### A table of ionisation energy and electron affinity for sheets that contain mercury

The values in the table are the ionisation energy and electron affinity of 7 sheets that contain mercury, each calculated with PBEsol in GPAW.

| crystal | ionisation energy (eV) | electron affinity (eV) |
|---|---|---|
| HgI2 | 6.2 | 4.202 |
| HgBiSeS2 | 5.1 | 4.323 |
| HgPSe2S | 5.8 | 4.345 |
| TaHgSeS2 | 6.1 | 4.465 |
| HgGeI4 | 5.8 | 4.785 |
| ZnHgI4 | 6.0 | 4.837 |
| HgSbSe2S | 5.8 | 5.032 |

Among these crystals, HgI2 had the highest ionisation energy, at 6.2 eV, and HgBiSeS2 the lowest, at 5.1 eV. In this table, the electron affinity and the ionisation energy showed no clear relation to each other. Averaged over the 4 crystals that contain sulfur, the ionisation energy came to 5.7 eV. For the others it was 6.0 eV.